Results for films that contain copper: mean nearest-neighbour distance, surface energy and work function

This memo covers 7 films that contain copper. For each, mean nearest-neighbour distance, surface energy and work function were calculated with PBEsol, using GPAW 26.7.0.

| crystal | crystal structure | film | mean nearest-neighbour distance (Å) | surface energy (J/m²) | work function (eV) |
|---|---|---|---|---|---|
| Cu3Se2(100) | P-42_1m | 9.4 Å | 2.343 | 1.2 | 5.513 |
| Cu5Pt(10-10) | P-3m1 | 4.5 Å | 2.447 | 1.9 | 4.808 |
| Cu3Sn(100) | Pmmn | 8.5 Å | 2.609 | 1.1 | 4.669 |
| InCuAgSn(11-20) | P3m1 | 6.4 Å | 2.634 | 0.8 | 4.266 |
| CuAuBi(100) | P4/nmm | 4.2 Å | 2.658 | 0.8 | 4.430 |
| Al6Cu(100) | C2/m | 5.6 Å | 2.705 | 1.1 | 4.309 |
| In4CuAu(100) | I422 | 13.6 Å | 2.748 | 0.7 | 4.134 |

The work function ranges from 4.134 eV for In4CuAu(100) to 5.513 eV for Cu3Se2(100). Sorting by mean nearest-neighbour distance roughly reverses the order by work function. A larger mean nearest-neighbour distance mostly means a smaller work function. Compare CuAuBi(100) and InCuAgSn(11-20). Mean nearest-neighbour distance: 2.658 Å and 2.634 Å. Work function: 4.430 eV and 4.266 eV. So CuAuBi(100) has the larger mean nearest-neighbour distance but the larger work function.